**Calculated defect formation energy and outward shift of the neighbours for point defects in crystals that contain nitrogen**

The table lists the defect formation energy and outward shift of the neighbours of 9 point defects in crystals that contain nitrogen. I calculated all values with MACE-MPA-0 in MACE 0.3.16.

```json
[
  {"crystal": "Hf3CN2", "crystal structure": "P2_1/m", "defect": "C vacancy, cell of 23 atoms", "defect formation energy (eV)": 2.30, "mean outward shift of neighbours (Å)": 0.05},
  {"crystal": "Sc2AlGaN4", "crystal structure": "I-4", "defect": "Al vacancy, cell of 31 atoms", "defect formation energy (eV)": 7.77, "mean outward shift of neighbours (Å)": 0.32},
  {"crystal": "Si3Ge2SnN8", "crystal structure": "Pm", "defect": "Sn-on-Si antisite (site 3 of 3), cell of 28 atoms", "defect formation energy (eV)": 2.88, "mean outward shift of neighbours (Å)": 0.22},
  {"crystal": "ZrTiNbN3", "crystal structure": "Imm2", "defect": "Ti-on-Zr antisite, cell of 30 atoms", "defect formation energy (eV)": -0.07, "mean outward shift of neighbours (Å)": -0.07},
  {"crystal": "Sc3AlGa2N6", "crystal structure": "Cm", "defect": "Ga vacancy (site 2 of 2), cell of 35 atoms", "defect formation energy (eV)": 3.82, "mean outward shift of neighbours (Å)": 0.23},
  {"crystal": "MgHg2N2", "crystal structure": "P-3m1", "defect": "Hg vacancy, cell of 34 atoms", "defect formation energy (eV)": 0.88, "mean outward shift of neighbours (Å)": 0.19},
  {"crystal": "ZnSnN2", "crystal structure": "P-6m2", "defect": "N vacancy (next to 2 Sn and 3 Zn), cell of 31 atoms", "defect formation energy (eV)": 1.06, "mean outward shift of neighbours (Å)": -0.01},
  {"crystal": "GaAlN2", "crystal structure": "Cm", "defect": "Ga vacancy (site 2 of 3), cell of 35 atoms", "defect formation energy (eV)": 6.52, "mean outward shift of neighbours (Å)": 0.20},
  {"crystal": "HfTi2Nb2N5", "crystal structure": "C2/m", "defect": "N vacancy (next to 2 Hf, 1 Nb and 3 Ti), cell of 29 atoms", "defect formation energy (eV)": 2.45, "mean outward shift of neighbours (Å)": 0.05}
]
```

At the top of the outward shift of the neighbours range is the Al vacancy in Sc2AlGaN4 with 0.32 Å, and at the bottom is the Ti-on-Zr antisite in ZrTiNbN3 with -0.07 Å. The defect formation energy and the outward shift of the neighbours tend to move together in this set: crystals with a higher defect formation energy usually have a larger outward shift of the neighbours. The C vacancy in Hf3CN2 does not follow this: its defect formation energy is higher than that of the Hg vacancy in MgHg2N2 (2.30 eV against 0.88 eV), yet its outward shift of the neighbours is smaller (0.05 Å against 0.19 Å). The mean outward shift of the neighbours is 0.25 Å for the 3 crystals that contain gallium and 0.07 Å for all other crystals in the table. Defect energies are for atoms exchanged with the pure elements, and the defects are neutral.